This table covers mean nearest-neighbour distance and density for 12 crystals that contain copper. The numbers come from calculations. They were run in SevenNet with SevenNet-0. The mean atomic mass is not a calculated result. It follows from the formula.

\begin{tabular}{lrrr}
\hline
crystal & mean nearest-neighbour distance (Å) & density (g/cm³) & mean atomic mass (u) \\
\hline
Cu3O4 (Fd-3m) & 1.95 & 5.870 & 36.38 \\
Cr2CuS4 (I4\_1/amd) & 2.30 & 4.107 & 42.25 \\
YCuO2 (R-3m) & 1.95 & 4.857 & 46.11 \\
Rb2Cu3S4 (Fmmm) & 2.56 & 3.759 & 54.42 \\
Al4CuPt (I422) & 2.60 & 6.465 & 61.09 \\
CoCu2 (CdI2 type) & 2.50 & 9.084 & 62.01 \\
Co2CuRu (Imm2) & 2.52 & 9.700 & 70.62 \\
Cu3Sn (Cu3Au type) & 2.74 & 8.867 & 77.34 \\
Al2CuPt (P2\_1) & 2.54 & 9.041 & 78.15 \\
NiCu2Rh2 (Immm) & 2.46 & 10.198 & 78.32 \\
InNiCuPd (Pmmm) & 2.66 & 9.792 & 85.87 \\
CuPt (R-3m) & 2.67 & 15.293 & 129.31 \\
\hline
\end{tabular}

Compare the mean atomic mass with the mean nearest-neighbour distance. Crystals with a higher mean atomic mass mostly have a larger mean nearest-neighbour distance too. This is a tendency, not a rule. NiCu2Rh2 and Al4CuPt break this trend. NiCu2Rh2 has the higher mean atomic mass of the two, 78.32 u against 61.09 u. Yet its mean nearest-neighbour distance is smaller: 2.46 Å against 2.60 Å.